Calculated lattice parameter b, isotopically pure lattice thermal conductivity at 300 K and mean nearest-neighbour distance of crystals of space group Cm

We calculated the lattice parameter b, isotopically pure lattice thermal conductivity at 300 K and mean nearest-neighbour distance of 7 crystals of space group Cm with PBEsol, using the unnamed plane-wave code, and collected the results in the table below.

```
crystal,b (Å),"lattice thermal conductivity at 300 K, single isotopes (W/(m K))",mean nearest-neighbour distance (Å)
AlInBP3,3.6542,28,2.14
AlInBAs3,3.8220,20,2.24
ZnGaCuSe3,3.9557,10,2.39
ZnGaAgSe3,3.9994,3,2.44
AlIn2SbAs2,4.3024,11,2.56
AlIn2BiAs2,4.3326,6,2.58
Ge3TeSeS,3.9618,1,2.61
```

Of all entries, AlInBP3 has the highest isotopically pure lattice thermal conductivity at 300 K (28 W/(m K)) and Ge3TeSeS the lowest isotopically pure lattice thermal conductivity at 300 K (1 W/(m K)). As a rule, a larger mean nearest-neighbour distance comes with a lower isotopically pure lattice thermal conductivity at 300 K here, with some exceptions. AlIn2SbAs2 and ZnGaCuSe3 go against this. AlIn2SbAs2 has the larger mean nearest-neighbour distance (2.56 Å against 2.39 Å), yet its isotopically pure lattice thermal conductivity at 300 K is higher (11 W/(m K) against 10 W/(m K)). The mean isotopically pure lattice thermal conductivity at 300 K is 16 W/(m K) among the 4 crystals that contain indium and 5 W/(m K) among the others.